**Crystals that contain sodium: volume per atom, bulk modulus and shear modulus**

This entry collects volume per atom, bulk modulus and shear modulus of 6 crystals that contain sodium. We calculated everything with PBE+D3(BJ), using the unnamed code.

```
crystal           volume per atom (Å³)  bulk modulus (GPa)  shear modulus (GPa)
NaInI4 (P3m1)                     34.6               21.62                 3.25
NaLiNb2Br12 (Pc)                  28.7               12.72                 7.43
NaInBr4 (P3m1)                    27.6               26.31                 7.94
NaBiSe2 (R-3m)                    26.1               40.09                24.23
NaAsSe2 (R-3m)                    22.4               47.07                29.89
Na2SiPbO4 (Pmmm)                  11.6              103.17                41.39
```

NaInI4 comes out with the largest volume per atom, 34.6 Å³. The smallest volume per atom belongs to Na2SiPbO4, at 11.6 Å³. Ranking by volume per atom and ranking by shear modulus run exactly opposite all the way through.